Density of states near the Fermi level and work function of films that contain nitrogen

The table lists the density of states near the Fermi level and work function of 10 films that contain nitrogen, all calculated with LDA in GPAW. Before these calculations, the structures had been relaxed with PBE.

```
crystal         crystal structure                    film  DOS within 0.2 eV of the Fermi level (states/eV per atom)  work function (eV)
Ta2N(10-10)             CdI2 type                   8.1 Å                                                        0.6                4.23
Ga2SbN(110)                     –   9 Å, N at the surface                                                        0.6                5.07
NbN(11-20)                WC type                   8.9 Å                                                        0.6                4.34
TaNb2N3(10-10)                  –  8 Å, Ta at the surface                                                        0.5                4.23
Nb3CN2(001)                  Immm                   9.5 Å                                                        0.5                3.83
TaNbN2(010)                     –  12 Å, N at the surface                                                        0.4                4.22
HfN(110)                rock salt                  19.3 Å                                                        0.4                3.89
TaN(10-10)                  P-62m                  15.1 Å                                                        0.4                4.26
Hf2TiCN2(001)              I4/mmm                   6.9 Å                                                        0.3                2.77
Ga2B5N7(110)                    –  9 Å, Ga at the surface                                                        0.2                3.40
```

The largest work function belongs to Ga2SbN(110), at 5.07 eV, and the smallest work function to Hf2TiCN2(001), at 2.77 eV. As the density of states near the Fermi level goes up, the work function mostly goes up with it. Take Nb3CN2(001) and TaN(10-10): the density of states near the Fermi level is higher for Nb3CN2(001) (0.5 states/eV per atom against 0.4 states/eV per atom), but the work function is smaller (3.83 eV against 4.26 eV).